The table below lists the defect formation energy and maximum gap near the Fermi level of 11 point defects in crystals that contain cadmium, all calculated at the PBE level with Quantum ESPRESSO.

\begin{tabular}{lrrrr}
\hline
crystal & crystal structure & defect & defect formation energy (eV) & max. gap near the Fermi level (eV) \\
\hline
ZnCd4TeSe4 & R3m & Se vacancy (site 3 of 4), cell of 29 atoms & 2.676 & 0.230 \\
Cd6Te2SeS3 & P3m1 & S vacancy (site 1 of 3), cell of 35 atoms & 2.462 & 0.311 \\
Cd2TeSe & R3m & Cd-on-Te antisite (site 2 of 2), cell of 32 atoms & 2.538 & 0.350 \\
Zn3CdO4 & P3m1 & O vacancy (site 1 of 4), cell of 31 atoms & 3.762 & 0.456 \\
ZnCd5Se5S & Pm & Zn-on-Cd antisite (site 5 of 5), cell of 24 atoms & -0.171 & 0.517 \\
GaInCdO4 & Imma & Cd-on-In antisite, cell of 28 atoms & 2.844 & 0.634 \\
ZnCd3SeS3 & P3m1 & Se-on-S antisite (site 2 of 3), cell of 32 atoms & 0.141 & 1.030 \\
Mg2ZnCdO4 & P4/mmm & O vacancy (next to 2 Cd and 4 Mg), cell of 31 atoms & 3.755 & 1.191 \\
Lu2CdS4 & spinel & Lu vacancy, cell of 27 atoms & 8.096 & 1.390 \\
ZrHfCd2O6 & R3 & Zr-on-Cd antisite (site 2 of 2), cell of 30 atoms & -3.300 & 1.588 \\
Cs4CdHgTe2 & R-3m & Cd-on-Hg antisite, −2\% biaxial strain in the (0001) plane, cell of 32 atoms & 0.578 & 1.600 \\
\hline
\end{tabular}

One looks in vain here for a systematic link between the defect formation energy and the maximum gap near the Fermi level. With defect formation energies of 3.762 eV and 3.755 eV, the O vacancy in Zn3CdO4 and the O vacancy in Mg2ZnCdO4 are hardly distinguishable in this respect, yet the maximum gap near the Fermi level is 0.456 eV for the one and 1.191 eV for the other.

The defects are neutral, and their energies refer to atoms exchanged with the pure elements.